The table lists the electron affinity, ionisation energy and band gap of 6 sheets that contain tin, as calculated with LAK in VASP. Prior to these calculations, the structures were relaxed with rev-vdW-DF2.

| crystal | form | electron affinity (eV) | ionisation energy (eV) | band gap (eV) |
|---|---|---|---|---|
| ZrSnS4 | single layer | 6.2 | 7.056 | 0.881 |
| PtSn3Se8 | 2 layers | 4.8 | 6.084 | 1.273 |
| SnSb2Te4 | 2 layers | 4.0 | 4.490 | 0.459 |
| GeSnSb4Te8 | 2 layers | 4.1 | 4.437 | 0.370 |
| SnSe | 2 layers | 3.1 | 4.424 | 1.276 |
| Sn2SeS | 2 layers | 3.2 | 4.343 | 1.147 |

Crystals with a higher ionisation energy tend to have a larger electron affinity as well. SnSb2Te4 and GeSnSb4Te8 go against this. Although the ionisation energy of SnSb2Te4 (4.490 eV) is higher than that of GeSnSb4Te8 (4.437 eV), a smaller electron affinity is obtained for SnSb2Te4: 4.0 eV against 4.1 eV.

The mean electron affinity is 3.7 eV for the 3 crystals that contain selenium and 4.8 eV for all others. The electron affinity of ZrSnS4, 6.2 eV, is the largest value in the table. At the other end, 3.1 eV is obtained for SnSe.